**Crystals that contain manganese: density, mean nearest-neighbour distance and maximum atomic spin moment**

The table below collects the density, mean nearest-neighbour distance and maximum atomic spin moment of 16 crystals that contain manganese, all of them calculated with PBE in VASP.

```
crystal,structure,density (g/cm³),mean nearest-neighbour distance (Å),max. spin moment of an atom (μB)
MnFe2Ni3,P4/mmm,8.416,2.504,2.66
Mn3Cu3Sn2,P-6m2,8.391,2.639,2.65
MnPtO4,Cmmm,8.358,1.933,2.75
Mn2Ni2N,Cmmm,7.480,1.932,2.77
Mn2Cd2N,Cmmm,7.456,2.226,3.03
MnCuAs,P4/nmm,7.376,2.462,3.41
MnCdO2,P4/mmm,6.585,2.325,4.49
La4MnFeRu2Si4,I-42m,6.458,2.625,2.30
Mn5CuSe6,R-3,6.013,2.646,3.95
Mn2HgTe3,Imm2,5.734,2.763,4.29
MnGeO3,R3c,5.630,1.939,4.39
Mn5HgTe6,P3m1,5.193,2.767,4.36
MnTe,I-4m2,4.926,2.714,4.12
CaMnSe3,I4/mcm,4.914,2.630,3.04
Mn2TeSe,R3m,4.533,2.608,4.38
CaMnI2F2,R-3m,3.135,2.332,4.44
```

The maximum atomic spin moment and the density tend to run in opposite directions: where the maximum atomic spin moment is larger, the density is mostly lower. A departure from this tendency is seen for MnCdO2 and CaMnSe3. Of the two, MnCdO2 has the larger maximum atomic spin moment, 4.49 μB compared with 3.04 μB, whereas its density, 6.585 g/cm³, is higher than the 4.914 g/cm³ of CaMnSe3. Mn2Ni2N and La4MnFeRu2Si4 form another such case. The maximum atomic spin moment of Mn2Ni2N (2.77 μB) is larger than that of La4MnFeRu2Si4 (2.30 μB), and still the density of Mn2Ni2N is higher, at 7.480 g/cm³ compared with 6.458 g/cm³.